Table of mean nearest-neighbour distance and bulk modulus: crystals of four elements

The table below gives the mean nearest-neighbour distance and bulk modulus of 11 crystals of four elements. All values were calculated with PBEsol in the unnamed code.

| crystal | structure | mean nearest-neighbour distance (Å) | bulk modulus (GPa) |
|---|---|---|---|
| BaSrMg4Sb4 | P2/m | 2.97 | 40.1 |
| Sc2TaNbRu4 | P4/mmm | 2.72 | 218.8 |
| Sr6GeSnO2 | Pmma | 2.72 | 49.8 |
| TiAgRuW | P4mm | 2.66 | 183.1 |
| Ti6NbCu4Mo | Pmmm | 2.65 | 143.8 |
| ZrTi3Co4Sb4 | P-43m | 2.53 | 154.5 |
| Hf3TaSiC | Aem2 | 2.50 | 181.9 |
| NbRuMoC | P-6m2 | 2.27 | 277.4 |
| BaHf2PbO6 | P4/mmm | 2.24 | 172.7 |
| NbVCN | Pmm2 | 2.13 | 313.6 |
| Ti3VCN3 | P4mm | 2.06 | 299.2 |

No crystal in the table exceeds the mean nearest-neighbour distance of BaSrMg4Sb4, which is 2.97 Å, and none falls below that of Ti3VCN3, which is 2.06 Å. There is a tendency for the bulk modulus to be lower when the mean nearest-neighbour distance is larger. The tendency does not hold for Sc2TaNbRu4 and ZrTi3Co4Sb4. With 2.72 Å against 2.53 Å, Sc2TaNbRu4 has the larger mean nearest-neighbour distance, but with 218.8 GPa against 154.5 GPa, its bulk modulus is higher.

It should be remembered that not all of these crystals need be makeable. The calculations do not decide this, and some exist only on paper.